The table below lists the mean nearest-neighbour distance, bulk modulus and shear modulus of 17 crystals that contain oxygen, all calculated with WC in SIESTA.

```
crystal           structure  mean nearest-neighbour distance (Å)  bulk modulus (GPa)  shear modulus (GPa)
HfO2                 rutile                                 2.08                 232                104.3
HfO2               P4_2/mnm                                 2.08                 232                106.5
NbAlO4                 P2/c                                 1.90                 208                 93.8
BaNbO3     cubic perovskite                                 2.21                 189                103.0
Ba2ZrSnO6             Fm-3m                                 2.26                 154                 96.0
MgO               rock salt                                 2.12                 145                124.7
KNbO3                   R3m                                 2.09                 145                 58.1
Sr2TiO4              I4/mmm                                 2.10                 140                 83.6
Zn3CdO4                Amm2                                 1.97                 138                 26.1
CaCuO2               P4/mmm                                 2.06                 136                 75.2
ZnCdO2               Pmc2_1                                 2.01                 136                 19.7
ZnO                P4_2/mnm                                 1.94                 135                 35.6
MgZnCd2O4             P-4m2                                 2.04                 117                 21.9
MgZnO2               Pmn2_1                                 1.95                 110                 27.6
Sr3PbO4               Pm-3m                                 2.57                  98                 58.2
BaTi2SnO6              Amm2                                 2.02                  94                 60.1
Sn2SeO3                R-3m                                 2.23                  75                 42.0
```

Here bulk modulus and shear modulus go hand in hand. Where the bulk modulus is higher, the shear modulus is usually higher too. Not every crystal fits. Zn3CdO4 has a bulk modulus of 138 GPa and BaTi2SnO6 one of 94 GPa, so the bulk modulus of Zn3CdO4 is higher. Yet the shear modulus of Zn3CdO4 is lower: 26.1 GPa against 60.1 GPa. Of all the crystals here, MgO has the highest shear modulus (124.7 GPa) and ZnCdO2 the lowest (19.7 GPa). Among the 5 crystals that contain zinc, the mean shear modulus is 26.2 GPa. The remaining crystals average 83.8 GPa.